For 10 point defects in crystals that contain oxygen, the gap between filled and empty levels and maximum atomic spin moment were calculated with AM05 in SIESTA 5.4.2 and are given below. Structure relaxation was done separately, with r2SCAN, before these calculations.

\begin{tabular}{lrrrr}
\hline
crystal & crystal structure & defect & gap between filled and empty levels (eV) & max. spin moment of an atom (μB) \\
\hline
Ga2O3 & C2/m & Ga vacancy (6-fold site), cell of 29 atoms & 0.00 & 0.6 \\
MgO & rock salt & As-doped, cell of 54 atoms & 0.00 & 0.4 \\
Ba6Ni5O15 & R32 & Au-doped, cell of 26 atoms & 0.00 & 1.5 \\
Al2O3 & Pbcn & Zn-doped, cell of 40 atoms & 0.00 & 0.2 \\
Ti2GaCuO6 & R3 & Mn-doped, cell of 40 atoms & 0.00 & 4.3 \\
Mg2ZnO3 & P2/m & Au-doped, cell of 48 atoms & 0.13 & 0.4 \\
HfTiO4 & P-42\_1m & N-doped, cell of 24 atoms & 0.33 & 0.7 \\
CsClO3 & P2\_1/m & 12.5\% Se & 0.70 & 0.2 \\
MgZnO2 & R-3m & F interstitial, cell of 29 atoms & 0.97 & 0.5 \\
CaCO3 & R-3c & N-doped, cell of 40 atoms & 1.21 & 0.8 \\
\hline
\end{tabular}

Maximum atomic spin moment and gap between filled and empty levels show no consistent trend with respect to each other here.